**Reading a table of crystals of the CdI2 type: lattice parameters a**

The lattice parameters a of 9 crystals of the CdI2 type appear in the table that follows. They come from calculations with PET-OMAD-S, carried out in UPET. The mean atomic mass listed here is fixed by the formula and is not part of the computed data.

| crystal | mean atomic mass (u) | a (Å) |
|---|---|---|
| W2Mo | 155 | 4.45 |
| Ag2Cl | 84 | 3.29 |
| Al2In | 56 | 3.05 |
| Al2Ga | 41 | 2.87 |
| LiAg2 | 74 | 2.85 |
| LiAu2 | 134 | 2.83 |
| AuPd2 | 137 | 2.79 |
| Cu2Pt | 107 | 2.67 |
| LiCu2 | 45 | 2.54 |

The largest lattice parameter a in the table belongs to W2Mo, at 4.45 Å, and the smallest to LiCu2, at 2.54 Å. No clear tendency links the mean atomic masses to the lattice parameters a of these crystals. Where only one element changes, moving down its group, the lattice parameter a follows no single direction: LiCu2 2.54 Å, LiAg2 2.85 Å, LiAu2 2.83 Å.